Crystals of space group P6_3/mmc: density of states near the Fermi level and density

For 14 crystals of space group P6_3/mmc, the table gives the density of states near the Fermi level and density. These are calculated values, obtained with vdW-DF-cx in SIESTA. The mean atomic mass is fixed by the composition, so it is given here without any calculation.

| crystal | mean atomic mass (u) | DOS within 0.2 eV of the Fermi level (states/eV per atom) | density (g/cm³) |
|---|---|---|---|
| TaSn | 149.8 | 1.12 | 9.201 |
| ReTe2 | 147.1 | 1.00 | 9.480 |
| TaSe2 | 113.0 | 0.84 | 8.494 |
| Ag | 107.9 | 0.27 | 10.533 |
| Rh | 102.9 | 1.50 | 12.460 |
| Y2In | 97.5 | 1.30 | 5.901 |
| TiSn | 83.3 | 0.44 | 5.180 |
| Cu | 63.5 | 0.30 | 9.245 |
| Sc2Ge | 54.2 | 1.33 | 4.669 |
| NbS2 | 52.3 | 0.88 | 4.537 |
| Na2MgCd | 45.7 | 0.50 | 2.783 |
| Sc2Si | 39.3 | 1.26 | 3.488 |
| Sc2Al | 39.0 | 1.25 | 3.089 |
| Ti2CS | 35.0 | 0.25 | 4.716 |

If we compare two crystals, the one with the higher density will in most cases also have the higher mean atomic mass. Rh and TaSn go against this. Although Rh has the higher density of the two (12.460 g/cm³ and 9.201 g/cm³), its mean atomic mass of 102.9 u is lower than the 149.8 u of TaSn.

Although the atoms of TaSn are heavier, it is the less dense of the two. The reason is that they take up more room: 27.04 Å³ per atom against 13.71 Å³ for Rh. The 3 crystals that contain scandium have a mean density of 3.749 g/cm³, the others one of 7.503 g/cm³.